Using SIESTA 5.4.2 with WC, we computed the formation energy, density and mean nearest-neighbour distance of 14 crystals that contain aluminium. The table gives the values.

| crystal | formation energy (eV/atom) | density (g/cm³) | mean nearest-neighbour distance (Å) |
|---|---|---|---|
| AlGa3Sb3P (Cm) | −0.169 | 4.9 | 2.52 |
| LaAlGe (P4/nmm) | −0.534 | 5.9 | 2.85 |
| Al3Ga3AsP5 (Cm) | −0.481 | 3.4 | 2.38 |
| Al3FeNi3Cu (P4mm) | −0.415 | 6.8 | 2.45 |
| AlCuSe2 (Pmn2_1) | −0.497 | 4.7 | 2.37 |
| Nb6AlSiC4 (P-6m2) | −0.656 | 7.0 | 2.29 |
| AlGaIn2Te3Se (Immm) | −0.310 | 6.2 | 2.88 |
| NbMnAlCo (F-43m) | −0.339 | 7.5 | 2.56 |
| Lu2Al3In3 (Pmm2) | −0.364 | 7.8 | 2.97 |
| Al2Ni2CuAg5 (Pm) | 0.120 | 8.6 | 2.64 |
| Lu2ScAlO6 (R3) | −3.577 | 7.4 | 2.01 |
| Nb2AlC (R-3m) | −0.499 | 6.4 | 2.35 |
| TiAl2 (I4_1/amd) | −0.442 | 3.6 | 2.73 |
| LaScAl2O6 (Imm2) | −3.408 | 5.4 | 1.96 |

At the top of the range for mean nearest-neighbour distance was Lu2Al3In3 with 2.97 Å. At the bottom was LaScAl2O6 with 1.96 Å. Crystals with a larger mean nearest-neighbour distance mostly had a higher formation energy as well, though not in every case. The trend did not hold for LaAlGe and Al3FeNi3Cu: LaAlGe had the larger mean nearest-neighbour distance (2.85 Å, against 2.45 Å for Al3FeNi3Cu), but its formation energy, −0.534 eV/atom, was lower than that of Al3FeNi3Cu, −0.415 eV/atom.